Listed are 15 oxygen interstitials and their defect formation energy and maximum shift of a host atom. The calculations used MACE-MPA-0 and were carried out in MACE.

| crystal | crystal structure | defect | defect formation energy (eV) | max. shift of a host atom (Å) |
|---|---|---|---|---|
| Ga3Sb2As | P3m1 | O interstitial, +3% biaxial strain in the (0001) plane, cell of 25 atoms | -1.293 | 0.52 |
| Ga6AsP5 | P3m1 | O interstitial, cell of 37 atoms | -1.374 | 0.51 |
| K2TaNbO6 | P4/mmm | O interstitial, cell of 31 atoms | 4.046 | 0.34 |
| B3P2N | Imm2 | O interstitial, cell of 31 atoms | -0.333 | 0.53 |
| Zr3Ag | Cu3Au type | O interstitial, cell of 33 atoms | -5.172 | 0.05 |
| In2SiGeO7 | Cm | O interstitial, cell of 34 atoms | 1.564 | 0.62 |
| TaSi4C5 | P3m1 | O interstitial, cell of 41 atoms | -0.282 | 0.26 |
| Ba6Bi3O2 | I4/mmm | O interstitial, cell of 34 atoms | -2.361 | 0.48 |
| Ta2BP | R-3m | O interstitial, cell of 29 atoms | -0.376 | 0.16 |
| TaC | rock salt | O interstitial, cell of 33 atoms | 2.450 | 0.28 |
| Ge3Sn3N8 | R3 | O interstitial, cell of 29 atoms | -0.325 | 0.57 |
| LaHg2 | P6/mmm | O interstitial, −1% biaxial strain in the (0001) plane, cell of 37 atoms | -3.864 | 0.81 |
| Mg3Zn5Se4S4 | Pm | O interstitial, cell of 33 atoms | -0.944 | 0.69 |
| Ti2N | P4_2/mnm | O interstitial, cell of 25 atoms | -3.358 | 0.06 |
| AlInO3 | R32 | O interstitial, cell of 41 atoms | 1.719 | 0.73 |

Between the defect formation energy and the maximum shift of a host atom, this table shows no clear connection. These energies are for neutral defects. The pure elements serve as the source and sink of atoms.